## Point defects in crystals that contain oxygen and their calculated gap between filled and empty levels and maximum atomic spin moment

The following table gives the calculated gap between filled and empty levels and maximum atomic spin moment for each of 8 point defects in crystals that contain oxygen. All values were obtained with LDA in CP2K. The structures on which these results rest had been relaxed with r2SCAN beforehand.

| crystal | crystal structure | defect | gap between filled and empty levels (eV) | max. spin moment of an atom (μB) |
|---|---|---|---|---|
| GeNi2O4 | spinel | P-doped, cell of 56 atoms | 0.0 | 1.52 |
| Mg5ZnO6 | C2/m | Mg vacancy (site 3 of 3), cell of 23 atoms | 0.0 | 0.30 |
| MnHO2 | P2_1/c | Cl-doped, cell of 32 atoms | 0.0 | 4.43 |
| InCuO2 | R-3m | P-doped, cell of 28 atoms | 0.0 | 0.18 |
| Zn2PHO5 | P-1 | 12.5% Sb | 0.7 | 0.83 |
| K2CO3 | C2/c | 12.5% B | 0.1 | 0.33 |
| CO2 | P4_12_12 | 12.5% Sb | 0.3 | 0.42 |
| Na4FeO4 | P-1 | 12.5% Mg | 0.2 | 3.88 |

No clear tendency links the gap between filled and empty levels with the maximum atomic spin moment in this set of crystals. Of the crystals in the table, Cl-doped MnHO2 has the largest maximum atomic spin moment, at 4.43 μB, and P-doped InCuO2 the smallest, at 0.18 μB.